The Poisson's ratio, longitudinal speed of sound and band gap of 8 crystals that contain antimony were obtained from r2SCAN calculations performed with the unnamed plane-wave code and are collected in the table.

\begin{tabular}{lrrrr}
\hline
crystal & structure & Poisson's ratio & longitudinal speed of sound (km/s) & band gap (eV) \\
\hline
SbNO & I2\_12\_12\_1 & 0.29 & 3.05 & 1.6 \\
Ga3InSbP3 & R3m & 0.25 & 5.20 & 0.6 \\
Sc2PdPtSb2 & P-4m2 & 0.29 & 4.79 & 0.3 \\
Al2InSbAs2 & P3m1 & 0.27 & 4.79 & 0.2 \\
V6SnSb & Pm-3 & 0.35 & 5.89 & 0.0 \\
In4SbAs2P & P3m1 & 0.29 & 4.09 & 0.0 \\
MnCo2Sb & Heusler & 0.29 & 5.70 & 0.0 \\
BiSb7 & R3m & 0.23 & 3.00 & 0.0 \\
\hline
\end{tabular}

No systematic dependence of the longitudinal speed of sound on the band gap can be discerned from these data.